**Results for films with (10-10) faces: electron affinity, minimum direct gap and ionisation energy**

We calculated the electron affinity, minimum direct gap and ionisation energy of 9 films with (10-10) faces with PBE+D3, using CP2K. The results are collected in the table. Structure relaxation had been done in advance, with PBE.

| crystal | crystal structure | film | electron affinity (eV) | minimum direct gap (eV) | ionisation energy (eV) |
|---|---|---|---|---|---|
| AlInS3(10-10) | R-3 | 3.7 Å | 4.5 | 1.9 | 6.397 |
| ZnS(10-10) | wurtzite | 10.0 Å | 3.8 | 2.2 | 6.053 |
| MgTe(10-10) | P6_3mc | 4.0 Å | 3.0 | 2.8 | 5.732 |
| AlN(10-10) | – | 14 Å, Al at the surface | 3.0 | 2.8 | 5.683 |
| ZnTe(10-10) | – | 11 Å, Te at the surface | 3.6 | 1.6 | 5.210 |
| SiC(10-10) | wurtzite | 8.0 Å, H-capped | 1.9 | 3.3 | 4.977 |
| GaAs(10-10) | wurtzite | 10.6 Å | 4.1 | 0.8 | 4.927 |
| Al4InN5(10-10) | – | 14 Å, In at the surface | 3.9 | 0.8 | 4.688 |
| MgZnO2(10-10) | R-3m | 4.4 Å | 3.3 | 0.8 | 4.113 |

There was a general trend in the table for the electron affinity to be smaller when the minimum direct gap was larger. Comparing AlInS3(10-10) with MgZnO2(10-10) gave an exception. AlInS3(10-10) had a larger minimum direct gap, 1.9 eV against 0.8 eV, and still an electron affinity that was larger, 4.5 eV against 3.3 eV.